For 8 crystals that contain zinc, the minimum direct gaps were calculated with LDA using ABINIT 10.8.3, and the results are collected in the table below. The calculations were performed on crystal structures that had first been relaxed with r2SCAN. Whereas the other quantities were calculated, the mean atomic mass is fixed by the chemical formula.

| crystal | structure | mean atomic mass (u) | minimum direct gap (eV) |
|---|---|---|---|
| KZnF3 | cubic perovskite | 32 | 5.46 |
| RbZnF3 | cubic perovskite | 42 | 5.06 |
| MgHfZnSnO6 | R3 | 48 | 3.22 |
| MgZnCd2O4 | Pm | 47 | 0.50 |
| LiZnP | half-Heusler | 34 | 1.44 |
| CaZnO2 | P-4m2 | 34 | 1.85 |
| Mg3ZnO4 | P-43m | 25 | 2.74 |
| ZnS | wurtzite | 49 | 1.96 |

The largest minimum direct gap in the table belongs to KZnF3, at 5.46 eV, while the smallest is that of MgZnCd2O4, at 0.50 eV. The minimum direct gap does not appear to follow the mean atomic mass in any consistent way across this set of crystals.